This table holds the maximum zone-centre phonon frequency without LO shift and Poisson's ratio that I calculated for 9 crystals of space group C2/m that contain silver. The calculations were done with PBEsol in the unnamed code.

\begin{tabular}{lrr}
\hline
crystal & max. phonon at Γ, no LO shift (cm⁻¹) & Poisson's ratio \\
\hline
In5Ag2 & 126.7 & 0.46 \\
Cd2Ag3BiO6 & 555.8 & 0.40 \\
Li3Ag5O4 & 850.9 & 0.40 \\
Cs2CuAgO2 & 605.1 & 0.38 \\
Y2ScAg3O6 & 618.7 & 0.37 \\
TaAg5 & 180.8 & 0.35 \\
AlGa2Ag3O6 & 665.8 & 0.35 \\
NiCuAg2Sn4 & 213.1 & 0.32 \\
Ba2SrCaAg4Bi4 & 157.4 & 0.25 \\
\hline
\end{tabular}

I find the highest maximum zone-centre phonon frequency without LO shift for Li3Ag5O4 (850.9 cm⁻¹) and the lowest for In5Ag2 (126.7 cm⁻¹). I see no clear relation between the Poisson's ratio and the maximum zone-centre phonon frequency without LO shift in this table. Averaged over the 5 crystals that contain oxygen, the maximum zone-centre phonon frequency without LO shift is 659.3 cm⁻¹, against 169.5 cm⁻¹ for the remaining ones.